## Films that contain strontium: ionisation energy and minimum direct gap

The table lists ionisation energy and minimum direct gap for 6 films that contain strontium, calculated with PBEsol in SIESTA. The geometries come from an earlier relaxation with HSE06.

<table>
<tr><th>crystal</th><th>crystal structure</th><th>film</th><th>ionisation energy (eV)</th><th>minimum direct gap (eV)</th></tr>
<tr><td>Sr2MgSb2(100)</td><td>Cmc2_1</td><td>9.5 Å</td><td>3.339</td><td>0.73</td></tr>
<tr><td>SrZn2P2(11-20)</td><td>P-3m1</td><td>6.1 Å</td><td>3.824</td><td>0.93</td></tr>
<tr><td>Sr2NF(001)</td><td>Fd-3m</td><td>10.6 Å</td><td>1.661</td><td>1.35</td></tr>
<tr><td>SrSnO3(001)</td><td>Pnma</td><td>5.7 Å</td><td>4.614</td><td>2.05</td></tr>
<tr><td>Sr5TeSe4(001)</td><td>I4/m</td><td>12.6 Å</td><td>4.388</td><td>2.44</td></tr>
<tr><td>Sr3Al2O6(101)</td><td>I4/mmm</td><td>7.4 Å</td><td>4.439</td><td>3.17</td></tr>
</table>

- A larger minimum direct gap tends to go with a higher ionisation energy.
- Against this tendency, the minimum direct gap of Sr2NF(001) exceeds that of Sr2MgSb2(100) (1.35 eV against 0.73 eV), while its ionisation energy is lower: 1.661 eV against 3.339 eV.
- The highest ionisation energy belongs to SrSnO3(001) (4.614 eV), the lowest to Sr2NF(001) (1.661 eV).